Listed in the table are the static permittivity, birefringence and entropy at 298 K of 8 crystals of space group I-4m2, computed with PBEsol using the VASP code.

```
crystal    static relative permittivity  birefringence, extraordinary less ordinary index  entropy at 298 K (J/(K·mol of atoms))
AlGa2N3                             9.7                                           -0.0080                                     14
ScAl2N3                            10.3                                            0.0334                                     13
ZrHfSi2O8                          12.2                                            0.0567                                     15
LuYP2O8                             9.0                                            0.1066                                     16
YScP2O8                            11.1                                            0.1344                                     15
Lu2VPO8                            10.5                                            0.1691                                     19
LuYV2O8                            11.7                                            0.2034                                     20
LaLuV2O8                           12.8                                            0.2099                                     21
```

- Of all the crystals in the table, LaLuV2O8 has the highest entropy at 298 K, at 21 J/(K·mol of atoms), and ScAl2N3 the lowest entropy at 298 K, at 13 J/(K·mol of atoms).
- A higher birefringence and a higher entropy at 298 K tend to go together in these crystals, even if not every crystal fits the pattern.
- One exception is worth pointing out: ScAl2N3 has a higher birefringence than AlGa2N3 (0.0334 against -0.0080), but its entropy at 298 K is lower, 13 J/(K·mol of atoms) compared with 14 J/(K·mol of atoms).
- If we separate out the 3 crystals that contain vanadium, their entropy at 298 K averages 20 J/(K·mol of atoms), against 15 J/(K·mol of atoms) for the others.

Whether all of these crystals can be made is not something these calculations can answer. Some of them exist only on paper.